# Results for films with (11-20) faces: mean nearest-neighbour distance and surface energy

For 14 films with (11-20) faces, the table gives the mean nearest-neighbour distance and surface energy as we calculate them with PET-OMAD-S, using UPET.

```
crystal,crystal structure,film,mean nearest-neighbour distance (Å),surface energy (J/m²)
Ga5Sb3As2(11-20),R3m,4.3 Å,2.508,0.46
CsLuS2(11-20),P6_3/mmc,9.9 Å,2.774,0.48
Ga2Te3(11-20),R-3m,8.1 Å,2.619,0.21
ZnCd3HgTe5(11-20),R3m,6.9 Å,2.721,0.25
CdSe(11-20),wurtzite,10.8 Å,2.594,0.30
TiS(11-20),WC type,6.4 Å,2.393,1.78
CsSbF6(11-20),R-3,8.2 Å,2.051,0.06
HfSi(11-20),NiAs type,9.3 Å,2.643,1.78
HfCu2P2(11-20),P-3m1,9.4 Å,2.335,1.28
HfMoN2(11-20),P-6m2,4.4 Å,2.076,2.29
AlGaO3(11-20),R3c,9.8 Å,1.858,1.75
ZrTiGe2(11-20),R-3m,7.6 Å,2.552,1.88
In2AsN(11-20),R3m,3.9 Å,2.206,0.38
Sn5Se4S(11-20),R-3m,6.3 Å,2.737,0.55
```

CsLuS2(11-20) has the largest mean nearest-neighbour distance in the table, 2.774 Å, and AlGaO3(11-20) has the smallest mean nearest-neighbour distance, 1.858 Å. We find no clear link between surface energy and mean nearest-neighbour distance here. The surface energy of TiS(11-20) is 1.78 J/m² and that of AlGaO3(11-20) is 1.75 J/m², almost the same, yet the mean nearest-neighbour distance differs clearly, 2.393 Å against 1.858 Å.